## Density and volume per atom for a set of crystals that contain ruthenium

For this exercise I calculated the density and volume per atom of 12 crystals that contain ruthenium with MACE-MPA-0, running MACE, and collected the results in the table below. Only the mean atomic mass is not a calculated result here. The formula determines it.

\begin{tabular}{lrrrr}
\hline
crystal & structure & density (g/cm³) & mean atomic mass (u) & volume per atom (Å³) \\
\hline
Ca2NbRuO6 & I4/m & 4.99 & 37 & 12.3 \\
Sr2ScRuO6 & R-3 & 5.30 & 42 & 13.1 \\
SrRuO3 & Imma & 6.26 & 47 & 12.6 \\
Ba2HfRuO6 & Fm-3m & 7.66 & 65 & 14.1 \\
Co3Cu2Ru & P3m1 & 9.45 & 67 & 11.9 \\
TiAl2RuW & I4mm & 8.58 & 77 & 15.0 \\
Lu2CoRu5B4 & Cmmm & 10.38 & 80 & 12.8 \\
Ta3Ru3N4 & P4mm & 12.85 & 90 & 11.7 \\
PdRu3 & Cu3Au type & 11.99 & 102 & 14.2 \\
AgRu & NiAs type & 11.12 & 104 & 15.6 \\
LaYRu6Sn4 & P6/mmm & 9.17 & 109 & 19.8 \\
Hf2VRu & P4/mmm & 12.01 & 127 & 17.6 \\
\hline
\end{tabular}

As a rule, where the mean atomic mass is higher, the density is higher too. There are exceptions, such as LaYRu6Sn4 and Ta3Ru3N4: LaYRu6Sn4 has the higher mean atomic mass (109 u against 90 u), yet its density is lower (9.17 g/cm³ against 12.85 g/cm³). Why is LaYRu6Sn4 less dense than Ta3Ru3N4 when its atoms are heavier? Each atom takes up more space, 19.8 Å³ against 11.7 Å³. Density is mean atomic mass over volume per atom, so the larger volume outweighs the extra mass. A mean density of 6.05 g/cm³ holds for the 4 crystals that contain oxygen, and one of 10.69 g/cm³ for all others.